The table below lists the elastic constant C12, mean nearest-neighbour distance and elastic constant C33 of 8 crystals that contain hafnium, all calculated with PET-OMAD-S in UPET 0.3.1.

| crystal | structure | C12 (GPa) | mean nearest-neighbour distance (Å) | C33 (GPa) |
|---|---|---|---|---|
| HfTa4C5 | R-3m | 162.71 | 2.2263 | 451 |
| HfW5CN5 | P3m1 | 310.14 | 2.1324 | 387 |
| HfTaNb2C2 | P3m1 | 94.83 | 2.1950 | 330 |
| Hf3Pd5 | P4/mmm | 163.89 | 2.7609 | 261 |
| HfTiWC | P-6m2 | 245.04 | 2.3386 | 259 |
| HfTaMo2 | P4/mmm | 141.13 | 2.7840 | 231 |
| Hf3Nb2Al3 | P6_3/mcm | 103.04 | 2.7638 | 177 |
| CaHfAu2Sn4 | P4/mmm | 73.83 | 3.0602 | 109 |

Looking at the elastic constant C33, the extremes are HfTa4C5 at 451 GPa and CaHfAu2Sn4 at 109 GPa. On the whole, a higher elastic constant C33 goes along with a smaller mean nearest-neighbour distance in this set. The trend breaks for HfTa4C5 relative to HfW5CN5, where a higher elastic constant C33 (451 GPa rather than 387 GPa) comes with a mean nearest-neighbour distance that is larger, namely 2.2263 Å rather than 2.1324 Å. Averaged over the 4 entries that contain carbon, the elastic constant C33 is 357 GPa, while the remaining crystals average 194 GPa.